**Computed maximum gap near the Fermi level, defect formation energy and maximum atomic spin moment of aluminium vacancies in crystals that contain oxygen**

Below are the maximum gap near the Fermi level, defect formation energy and maximum atomic spin moment of 7 aluminium vacancies in crystals that contain oxygen. All values were calculated with PBE using Quantum ESPRESSO 7.5.

```
crystal,crystal structure,defect,max. gap near the Fermi level (eV),defect formation energy (eV),max. spin moment of an atom (μB)
MgZnAl4O8,F-43m,"Al vacancy, cell of 27 atoms",3.593,11.426,0.40
ZnAl2O4,spinel,"Al vacancy, cell of 27 atoms",3.241,11.257,0.39
Al3GaO6,Cm,"Al vacancy (site 1 of 3), cell of 29 atoms",3.164,11.748,0.63
AlGaCu2O4,P-3m1,"Al vacancy, cell of 31 atoms",0.841,9.024,0.24
NaAlO2,R-3m,"Al vacancy, +1.2% biaxial strain in the (0001) plane, cell of 27 atoms",4.247,11.189,0.36
ZnAl4CdO8,F-43m,"Al vacancy, cell of 27 atoms",2.628,10.997,0.43
CsAlO2,Fd-3m,"Al vacancy, cell of 31 atoms",3.763,12.225,0.53
```

Maximum atomic spin moment and defect formation energy tend to rise together here: a higher defect formation energy mostly comes with a larger maximum atomic spin moment. One exception is the Al vacancy in ZnAl2O4: its defect formation energy is higher than that of the Al vacancy in ZnAl4CdO8 (11.257 eV against 10.997 eV), yet its maximum atomic spin moment is smaller (0.39 μB against 0.43 μB). With 0.63 μB, the Al vacancy in Al3GaO6 has the largest maximum atomic spin moment listed, while the Al vacancy in AlGaCu2O4 has the smallest at 0.24 μB.

For the defect energies, the defects are neutral and the reference for exchanged atoms is the pure elements.